### Table of Poisson's ratio, Young's modulus, longitudinal speed of sound and mean nearest-neighbour distance for crystals that contain titanium

For 14 crystals that contain titanium, the Poisson's ratio, Young's modulus, longitudinal speed of sound and mean nearest-neighbour distance were computed with PET-MAD-S 1.6 using UPET 0.3.1, and the results are given in the table.

| crystal | Poisson's ratio | Young's modulus (GPa) | longitudinal speed of sound (km/s) | mean nearest-neighbour distance (Å) |
|---|---|---|---|---|
| TiAgRu2 (P4/mmm) | 0.3526 | 146.2 | 4.902 | 2.65 |
| TiTaAl3Ag (Amm2) | 0.2240 | 195.7 | 5.613 | 2.74 |
| Hf3TiAl2C2 (P-3m1) | 0.1679 | 264.3 | 5.705 | 2.39 |
| TiWSi2 (Pmm2) | 0.3266 | 185.4 | 5.738 | 2.61 |
| KTiS2 (P-3m1) | 0.2490 | 92.0 | 6.007 | 2.65 |
| Hf2TiTaNbC5 (Imm2) | 0.2136 | 421.5 | 6.672 | 2.23 |
| HfTiRu2O8 (P2/m) | 0.3148 | 242.4 | 6.996 | 1.98 |
| ZrTi2Nb2N5 (R3m) | 0.3130 | 268.8 | 7.349 | 2.18 |
| Ti4Ru2C3N3 (Pm) | 0.2864 | 315.5 | 7.941 | 2.07 |
| Ti2Nb2CN3 (I4/mmm) | 0.2838 | 343.2 | 8.121 | 2.16 |
| Ti2MoCN2 (P3m1) | 0.2965 | 328.2 | 8.224 | 2.11 |
| ZrTi2N3 (P2/m) | 0.2490 | 364.3 | 8.497 | 2.16 |
| Ti4MoC2N3 (R3m) | 0.2660 | 362.1 | 8.687 | 2.12 |
| ScTiN2 (R-3m) | 0.2051 | 410.2 | 9.729 | 2.16 |

The highest Young's modulus belongs to Hf2TiTaNbC5 (421.5 GPa), the lowest to KTiS2 (92.0 GPa). There is a general tendency for the longitudinal speed of sound to be higher when the Young's modulus is higher. Compared with Ti2MoCN2, Hf2TiTaNbC5 has a higher Young's modulus (421.5 GPa versus 328.2 GPa) but a lower longitudinal speed of sound (6.672 km/s versus 8.224 km/s), contrary to the general pattern. TiTaAl3Ag likewise departs from the trend. Its Young's modulus (195.7 GPa) is higher than that of KTiS2 (92.0 GPa), while its longitudinal speed of sound, at 5.613 km/s, is lower than the 6.007 km/s of KTiS2. Separating the 7 crystals that contain nitrogen from the rest gives mean Young's modulus values of 341.8 GPa and 221.1 GPa respectively.

From calculations alone, it cannot be told whether all of these crystals can be made, and a number of them exist only on paper.